This table holds the electron affinity, band gap and ionisation energy of 8 films with (001) faces. All values were computed in the unnamed code at the HSE06 level. These values rest on structures relaxed earlier with PBE.

```json
[
  {"crystal": "RbF(001)", "crystal structure": "rock salt", "film": "17.2 Å", "electron affinity (eV)": 0.554, "band gap (eV)": 6.51, "ionisation energy (eV)": 7.07},
  {"crystal": "RbBH4(001)", "crystal structure": "–", "film": "10 Å, H at the surface", "electron affinity (eV)": 0.708, "band gap (eV)": 6.72, "ionisation energy (eV)": 7.43},
  {"crystal": "RbBiO2(001)", "crystal structure": "C2/c", "film": "12.6 Å", "electron affinity (eV)": 1.889, "band gap (eV)": 3.10, "ionisation energy (eV)": 4.99},
  {"crystal": "Rb3B3H8Cl4(001)", "crystal structure": "–", "film": "10 Å, Cl at the surface", "electron affinity (eV)": 2.217, "band gap (eV)": 2.41, "ionisation energy (eV)": 4.63},
  {"crystal": "Mg2ZnO3(001)", "crystal structure": "Immm", "film": "9.1 Å", "electron affinity (eV)": 2.500, "band gap (eV)": 2.78, "ionisation energy (eV)": 5.28},
  {"crystal": "Zr3HfO8(001)", "crystal structure": "Immm", "film": "6.9 Å", "electron affinity (eV)": 3.166, "band gap (eV)": 5.30, "ionisation energy (eV)": 8.46},
  {"crystal": "Si(001)", "crystal structure": "Ia-3", "film": "6.7 Å, H-capped", "electron affinity (eV)": 3.399, "band gap (eV)": 1.33, "ionisation energy (eV)": 4.73},
  {"crystal": "In2WO6(001)", "crystal structure": "P4_2/mnm", "film": "4.8 Å", "electron affinity (eV)": 3.708, "band gap (eV)": 2.32, "ionisation energy (eV)": 6.03}
]
```

Crystals with a higher ionisation energy mostly have a larger band gap as well, though not in every case. This does not hold for In2WO6(001) against RbBiO2(001). With 6.03 eV its ionisation energy is higher than the 4.99 eV of RbBiO2(001), but its band gap is smaller: 2.32 eV compared with 3.10 eV. The ionisation energy is highest for Zr3HfO8(001) (8.46 eV) and lowest for Rb3B3H8Cl4(001) (4.63 eV).